**Point defects in crystals that contain sulfur: maximum atomic spin moment and density of states near the Fermi level**

Listed: maximum atomic spin moment and density of states near the Fermi level of 7 point defects in crystals that contain sulfur. All values were calculated with LDA in Quantum ESPRESSO 7.5. Relaxation of the structures had been done with PBE+D3(BJ) in advance.

\begin{tabular}{lrrrr}
\hline
crystal & crystal structure & defect & max. spin moment of an atom (μB) & DOS within 0.4 eV of the Fermi level (states/eV per atom) \\
\hline
VW2MoS8 & P3m1 & 12.5\% Sb & 0.104 & 0.33 \\
VWTe2S2 & P-6m2 & 12.5\% Sb & 0.005 & 0.49 \\
VMoTeS3 & P3m1 & S-on-Mo antisite, cell of 24 atoms & 0.003 & 0.50 \\
TiNbMo2S8 & P3m1 & Fe-doped, cell of 36 atoms & 1.051 & 0.43 \\
VCrS4 & P-6m2 & Cr-on-V antisite, cell of 24 atoms & 0.004 & 0.37 \\
VReS4 & P-6m2 & 25\% Sb & 0.001 & 0.46 \\
VMoS4 & P-6m2 & Sb-doped, cell of 24 atoms & 0.001 & 0.34 \\
\hline
\end{tabular}

Density of states near the Fermi level: maximum for the S-on-Mo antisite in VMoTeS3 (0.50 states/eV per atom), minimum for VW2MoS8 with 12.5% Sb (0.33 states/eV per atom). No tendency linking the density of states near the Fermi level to the maximum atomic spin moment can be made out from these values.